Comparison of Young's modulus and Poisson's ratio across crystals of space group Pm-3m that contain silicon

For 6 crystals of space group Pm-3m that contain silicon, we calculated the Young's modulus and Poisson's ratio with PBE in GPAW 26.7.0, and the results are collected below.

```
crystal   Young's modulus (GPa)  Poisson's ratio
Mg8Si3Ge                 105.37             0.17
Mg8SiGe3                 102.11             0.17
Sc3AlSi                   99.74             0.23
Sc3GaSi                   96.71             0.23
Mg8Si3Sn                  91.07             0.20
Mg8SiSn3                  69.32             0.24
```

On the whole, crystals with a higher Young's modulus have a lower Poisson's ratio, though the trend is not strict. This does not hold for Sc3AlSi and Mg8Si3Sn. The Young's modulus of Sc3AlSi is higher (99.74 GPa against 91.07 GPa), but its Poisson's ratio of 0.23 is higher than the 0.20 of Mg8Si3Sn. The Young's modulus is highest for Mg8Si3Ge and lowest for Mg8SiSn3, at 105.37 GPa and 69.32 GPa respectively.